# Crystals of space group R3m, calculated band gaps

Calculated band gaps for 16 crystals of space group R3m. Method r2SCAN, program GPAW 26.7.0. Crystal structures were relaxed with PBE before these calculations. The mean atomic mass column comes from the formula, not from the calculations.

```
crystal      band gap (eV)  mean atomic mass (u)
CsGeBr3               1.62                 89.05
LiGaS2                1.59                 35.20
CsGeI3                1.15                117.25
AlInAs2               0.84                 72.91
CrCuS2                0.55                 44.92
B2PN                  0.51                 16.65
CdPbTeSe              0.39                131.55
BeGeP2                0.25                 35.90
AlGa3SbAsP2           0.16                 61.85
HgPbTeSe              0.00                153.59
GaInSbP               0.00                 84.32
TaNbV3Mn              0.00                 80.27
MgGeAsP               0.00                 50.71
MgGeSbP               0.00                 62.42
Al2PN                 0.00                 24.74
Ga2PN                 0.00                 46.11
```

No clear relation between mean atomic mass and band gap in this table. LiGaS2 and BeGeP2: nearly equal mean atomic mass (35.20 u, 35.90 u), clearly different band gap (1.59 eV, 0.25 eV). Crystals that contain phosphorus: 8, mean band gap 0.12 eV. All others: mean 0.77 eV.

The results do not establish that all these crystals can be prepared. Several may exist only on paper.